## Calculated values of maximum gap near the Fermi level and maximum shift of a host atom for copper interstitials

Calculated maximum gap near the Fermi level and maximum shift of a host atom of 11 copper interstitials are collected in the table. All values were obtained with r2SCAN in the unnamed plane-wave code.

```json
[
  {"crystal": "KZn2BBr2O3", "crystal structure": "R32", "defect": "Cu interstitial, cell of 37 atoms", "max. gap near the Fermi level (eV)": 2.4, "max. shift of a host atom (Å)": 1.82},
  {"crystal": "Al3BN4", "crystal structure": "Cmc2_1", "defect": "Cu interstitial, cell of 33 atoms", "max. gap near the Fermi level (eV)": 2.3, "max. shift of a host atom (Å)": 0.83},
  {"crystal": "NaLaSeO", "crystal structure": "R3m", "defect": "Cu interstitial, cell of 29 atoms", "max. gap near the Fermi level (eV)": 2.2, "max. shift of a host atom (Å)": 0.44},
  {"crystal": "YSc5In2N8", "crystal structure": "R3m", "defect": "Cu interstitial, cell of 49 atoms", "max. gap near the Fermi level (eV)": 1.0, "max. shift of a host atom (Å)": 0.40},
  {"crystal": "BaSrCd4P4", "crystal structure": "C2/m", "defect": "Cu interstitial, cell of 31 atoms", "max. gap near the Fermi level (eV)": 0.8, "max. shift of a host atom (Å)": 0.24},
  {"crystal": "LaCuO2", "crystal structure": "R-3m", "defect": "Cu interstitial, −1.5% biaxial strain in the (0001) plane, cell of 29 atoms", "max. gap near the Fermi level (eV)": 1.5, "max. shift of a host atom (Å)": 0.14},
  {"crystal": "ZnCdTe2", "crystal structure": "Cm", "defect": "Cu interstitial, cell of 33 atoms", "max. gap near the Fermi level (eV)": 1.2, "max. shift of a host atom (Å)": 0.12},
  {"crystal": "ZnAlInSe4", "crystal structure": "I-4", "defect": "Cu interstitial, cell of 36 atoms", "max. gap near the Fermi level (eV)": 1.6, "max. shift of a host atom (Å)": 0.09},
  {"crystal": "Al2GaAs2P", "crystal structure": "Cm", "defect": "Cu interstitial, cell of 37 atoms", "max. gap near the Fermi level (eV)": 1.6, "max. shift of a host atom (Å)": 0.09},
  {"crystal": "BSb", "crystal structure": "zinc blende", "defect": "Cu interstitial, cell of 33 atoms", "max. gap near the Fermi level (eV)": 0.9, "max. shift of a host atom (Å)": 0.08},
  {"crystal": "Si", "crystal structure": "diamond", "defect": "Cu interstitial, cell of 55 atoms", "max. gap near the Fermi level (eV)": 0.3, "max. shift of a host atom (Å)": 0.06}
]
```

The maximum gap near the Fermi level spans from 0.3 eV for the Cu interstitial in Si to 2.4 eV for the Cu interstitial in KZn2BBr2O3. A larger maximum gap near the Fermi level is, in most cases, accompanied by a larger maximum shift of a host atom. The trend does not hold for the Cu interstitial in ZnAlInSe4 and the Cu interstitial in YSc5In2N8. Although the maximum gap near the Fermi level of the Cu interstitial in ZnAlInSe4 is larger (1.6 eV compared with 1.0 eV), its maximum shift of a host atom is smaller, at 0.09 Å against 0.40 Å. A second exception is found for the Cu interstitial in Al2GaAs2P and the Cu interstitial in BaSrCd4P4. The Cu interstitial in Al2GaAs2P has the larger maximum gap near the Fermi level of the two (1.6 eV against 0.8 eV), yet its maximum shift of a host atom is smaller than that of the Cu interstitial in BaSrCd4P4 (0.09 Å against 0.24 Å). For the 3 crystals that contain oxygen, the mean maximum gap near the Fermi level is 2.0 eV. The remaining crystals average 1.2 eV.